Calculated minimum direct gaps for crystals that contain arsenic

The minimum direct gaps given below for 10 crystals that contain arsenic come from calculations with PBE in SIESTA. The geometries used here come from earlier relaxations with PBEsol. Unlike the other columns, the mean atomic mass comes straight from the chemical formula and was not calculated. Some of these crystals exist only on paper, and calculations like these do not show which of them can be made.

```
crystal             minimum direct gap (eV)  mean atomic mass (u)
GaAs (wurtzite)                       0.503                  72.3
Ba8As4H2O (I4/mmm)                    0.756                  94.4
Al5SbAs4 (R3m)                        0.919                  55.6
FeAsS (P2_1/c)                        0.946                  54.3
GaAlAs2 (R3m)                         0.980                  61.6
Li7VAs4 (C2/c)                        1.030                  33.3
Al3In2As5 (I-4m2)                     1.098                  68.5
Al6SbAsP4 (Cm)                        1.116                  40.2
Al6SbAs3P2 (Cm)                       1.270                  47.5
AlGa3AsP3 (R3m)                       1.457                  50.5
```

The minimum direct gap and the mean atomic mass broadly move in opposite directions: a larger minimum direct gap usually comes with a lower mean atomic mass. A counterexample is Al3In2As5, whose minimum direct gap (1.098 eV) is larger than that of FeAsS (0.946 eV) but whose mean atomic mass (68.5 u) is higher than the value for FeAsS (54.3 u). Taken as a group, the 3 crystals that contain phosphorus average 1.281 eV in minimum direct gap, against 0.890 eV for all other entries. Across the table, the minimum direct gap ranges from 0.503 eV for GaAs to 1.457 eV for AlGa3AsP3. Al3In2As5 and Al6SbAsP4 have nearly the same minimum direct gap (1.098 eV and 1.116 eV), yet their mean atomic mass differs clearly, 68.5 u against 40.2 u.